For 7 crystals that contain indium, I calculated the Fermi velocity and formation energy with PBEsol in the unnamed plane-wave code. The results are in the table below.

```
crystal    structure  mean Fermi velocity (×10⁵ m/s)  formation energy (eV/atom)
ScInPdPt       F-43m                           6.655                       -0.92
LiIn2Ge      Heusler                           6.528                       -0.04
InFeCo2      Heusler                           5.508                        0.07
In2CO           R-3m                           4.985                        0.04
In2CuIr       P4/mmm                           4.397                        0.04
InPt3     Cu3Au type                           3.897                       -0.37
Ti2InAg         P4mm                           2.507                       -0.06
```

I see no clear relation between the Fermi velocity and the formation energy in this table. ScInPdPt and LiIn2Ge have nearly the same Fermi velocity (6.655 ×10⁵ m/s and 6.528 ×10⁵ m/s) but clearly different values of formation energy (-0.92 eV/atom and -0.04 eV/atom). In the table, InFeCo2 has the highest formation energy and ScInPdPt the lowest formation energy, with values of 0.07 eV/atom and -0.92 eV/atom respectively.